### Reading a table of point defects in crystals that contain silicon: maximum shift of a host atom and density of states near the Fermi level

Consider the following 17 point defects in crystals that contain silicon. Their maximum shift of a host atom and density of states near the Fermi level were calculated using VASP 6.6.1 at the PBEsol level, and the results are given in the table.

```
crystal     crystal structure                                            defect  max. shift of a host atom (Å)  DOS within 0.4 eV of the Fermi level (states/eV per atom)
SnGeSiC                   R3m               Sn-on-Si antisite, cell of 28 atoms                           0.22                                                       0.08
Si3GeSnC3                P3m1                      Ge vacancy, cell of 31 atoms                           0.48                                                       0.11
Si4GeSn2C5                 Pm                 Li interstitial, cell of 25 atoms                           0.25                                                       0.11
Si2GeSnC2                P3m1               Si-on-Sn antisite, cell of 24 atoms                           0.23                                                       0.13
WMoSi2Ge2                C2/m                      Mo vacancy, cell of 35 atoms                           0.06                                                       0.18
ZrCuSiAs               P4/nmm                      Cu vacancy, cell of 31 atoms                           0.08                                                       0.20
Al8Si3C3                 C2/m        Al vacancy (site 1 of 4), cell of 27 atoms                           0.34                                                       0.22
Si8GeC3                  P3m1         C vacancy (site 1 of 3), cell of 35 atoms                           1.45                                                       0.22
MoSi2C3                  P3m1  C-on-Mo antisite (site 1 of 2), cell of 48 atoms                           0.57                                                       0.25
PdPtSi2                P2_1/m                      Pd vacancy, cell of 31 atoms                           0.24                                                       0.25
NbWSi4                   Cmmm                Nb-on-W antisite, cell of 36 atoms                           0.02                                                       0.27
NiPtSi2                  P4mm                      Pt vacancy, cell of 31 atoms                           0.12                                                       0.28
PtSi                     Pnma                 Si interstitial, cell of 33 atoms                           0.38                                                       0.31
WSiC2                    P3m1                 Li interstitial, cell of 33 atoms                           0.16                                                       0.32
W3MoSi7Ge                  Pm        Si vacancy (site 2 of 7), cell of 23 atoms                           0.16                                                       0.37
HfTaSi2                  R-3m                      Hf vacancy, cell of 27 atoms                           0.62                                                       0.55
YRu2Si2                I4/mmm                      Ru vacancy, cell of 24 atoms                           0.14                                                       0.56
```

At one end of the range of maximum shifts of a host atom stands the C vacancy in Si8GeC3, with 1.45 Å. At the other end is the Nb-on-W antisite in NbWSi4, with 0.02 Å. Setting the density of states near the Fermi level against the maximum shift of a host atom, we find no consistent pattern in these crystals.